This table covers 8 crystals of space group P4/mmm that contain selenium. Their formation energy, mean nearest-neighbour distance and density were obtained from calculations with PBE in SIESTA 5.4.2.

```
crystal     formation energy (eV/atom)  mean nearest-neighbour distance (Å)  density (g/cm³)
NaLiAl2Se4                      −0.789                                 2.64              4.2
AlGeAsSe                        −0.209                                 2.73              5.1
AlSnAsSe                        −0.234                                 2.85              5.3
SrCoSeO2                        −1.090                                 2.27              5.3
Mn2TeSe                         −0.223                                 2.81              5.9
KLaHf2Se6                       −1.404                                 2.80              6.0
AlPbAsSe                        −0.195                                 2.90              6.5
WSeO2                           −1.415                                 2.06              6.7
```

Among the crystals listed, AlPbAsSe has the largest mean nearest-neighbour distance, at 2.90 Å, and WSeO2 the smallest mean nearest-neighbour distance, at 2.06 Å. A larger mean nearest-neighbour distance tends to go with a higher formation energy, although not in every case. Take AlSnAsSe and AlGeAsSe. The mean nearest-neighbour distance of AlSnAsSe is larger, 2.85 Å against 2.73 Å, but its formation energy, −0.234 eV/atom, is lower than that of AlGeAsSe, −0.209 eV/atom. The mean nearest-neighbour distance hardly distinguishes Mn2TeSe from KLaHf2Se6, at 2.81 Å and 2.80 Å, whereas the formation energy differs clearly: −0.223 eV/atom against −1.404 eV/atom.